## Results for the surface energy, mean nearest-neighbour distance, density of states near the Fermi level and work function of films that contain platinum

Using VASP 6.6.1 and LDA, we determined the surface energy, mean nearest-neighbour distance, density of states near the Fermi level and work function of 15 films that contain platinum. The table summarizes these results.

```
crystal,crystal structure,film,surface energy (J/m²),mean nearest-neighbour distance (Å),DOS within 0.2 eV of the Fermi level (states/eV per atom),work function (eV)
NiPtSi2(110),P4mm,4.6 Å,1.042,2.32,0.24,5.193
LuPtBi(110),half-Heusler,6.9 Å,1.311,2.77,0.35,4.127
Al5Ni2Cu2Pt(11-20),P3m1,7.9 Å,1.722,2.39,0.40,4.768
ZrPtSi2(100),Pmn2_1,4.1 Å,1.553,2.49,0.48,4.706
PtSn2(111),fluorite,7.6 Å,0.709,2.75,0.50,4.479
InPt2As(100),Pmn2_1,5.5 Å,1.369,2.51,0.50,4.983
PdPtSi2(010),P2_1/m,3.6 Å,1.520,2.40,0.65,5.098
Ni2PdPtSi2(11-20),P3m1,3.9 Å,1.803,2.28,0.68,4.928
Zr4ZnPt(100),C2/m,21.4 Å,2.250,2.80,1.01,4.245
FeNi2Pt(110),Pmmm,4.1 Å,2.228,2.41,1.15,5.514
PtIr(10-10),R-3m,6.3 Å,2.635,2.61,1.39,5.886
CdNiPt2(010),C2/m,5.5 Å,2.118,2.54,1.65,5.037
Ni3CuPt2(001),P2/m,12.5 Å,1.983,2.49,1.77,5.787
NiPt(10-10),R-3m,5.4 Å,2.471,2.47,1.85,5.538
PdPt(100),P4/nmm,5.5 Å,2.385,2.64,2.00,5.579
```

The data showed a general tendency for the surface energy to be higher where the density of states near the Fermi level was higher. The comparison of Ni3CuPt2(001) with Zr4ZnPt(100) ran counter to this: a density of states near the Fermi level of 1.77 states/eV per atom against 1.01 states/eV per atom came with a surface energy of 1.983 J/m² against 2.250 J/m², so the surface energy of Ni3CuPt2(001) was lower.